We compute the formation energies of 9 crystals that contain tungsten with PBEsol, using VASP, and collect the results in the table below. We derive the mean atomic mass from each formula, independently of the calculations.

```
crystal    structure  mean atomic mass (u)  formation energy (eV/atom)
WMoO6         P6/mmm                    47                       -2.07
HfWO5           Amm2                    63                       -2.69
BaNiWSnO6      F-43m                    59                       -1.90
WMoSi2Ge2     I4_1md                    80                       -0.31
Hf4WC5          Immm                    96                       -0.83
ZrW3Si8           Cm                    72                       -0.20
WO3          P-42_1m                    58                       -2.21
Zr3NbW2N6         Cm                    68                       -1.12
TaW2N3         P-62m                    98                       -0.65
```

- The table spans formation energy values between -2.69 eV/atom, for HfWO5, and -0.20 eV/atom, for ZrW3Si8.
- The mean atomic mass and the formation energy follow a common trend: where the mean atomic mass is higher, the formation energy is usually higher too.
- The trend does not hold for HfWO5 and WMoO6. Although the mean atomic mass of HfWO5 is higher (63 u against 47 u), its formation energy is lower (-2.69 eV/atom against -2.07 eV/atom).
- Averaged over the 4 crystals that contain oxygen, the formation energy is -2.22 eV/atom. The other crystals give a mean of -0.62 eV/atom.

Such calculations cannot tell whether each crystal is accessible in practice. Some of the structures exist only on paper.